VASP was used with PBEsol for all entries. The table holds volume per atom and density. It covers 15 crystals that contain silicon.

| crystal | structure | volume per atom (Å³) | density (g/cm³) |
|---|---|---|---|
| Hf2SiGe3N8 | Cm | 10.9 | 7.81 |
| CrMoSiC | R3m | 11.5 | 6.78 |
| V3Cr3Si2 | R32 | 11.8 | 6.44 |
| CoNiSiGe | Pm | 12.3 | 7.39 |
| Zr2HfCo6Si6 | C2/m | 13.1 | 7.47 |
| CoMoSi4 | R-3m | 14.0 | 5.29 |
| Ta2W2Si3Ge | Pmm2 | 15.3 | 12.06 |
| CdCoSi2As2 | R3m | 17.4 | 6.00 |
| NbSi2 | fluorite | 17.8 | 4.63 |
| ZrHfSiO6 | P1 | 20.3 | 3.59 |
| SiSn | rock salt | 21.7 | 5.61 |
| Al7Si7Ge2 | P3m1 | 22.0 | 2.50 |
| Hf3SiSe8 | C2/m | 23.2 | 7.13 |
| Ba3LaSi8 | Cmmm | 23.5 | 4.56 |
| Si5Sn2 | R3m | 23.6 | 3.79 |

The density tends to go against the volume per atom. Crystals whose volume per atom is larger mostly have a density that is lower. An exception is Ta2W2Si3Ge compared with CrMoSiC. Its volume per atom is larger: 15.3 Å³ versus 11.5 Å³. Its density is higher: 12.06 g/cm³ versus 6.78 g/cm³.

Ta2W2Si3Ge has the larger volume per atom. Yet it is the denser of the two. The reason is atomic mass. Its atoms weigh 110.81 u on average, against 47.01 u for CrMoSiC. Density is mean atomic mass over volume per atom. The heavier atoms more than make up for the extra volume. Among these crystals, Ta2W2Si3Ge has the highest density. Al7Si7Ge2 has the lowest one.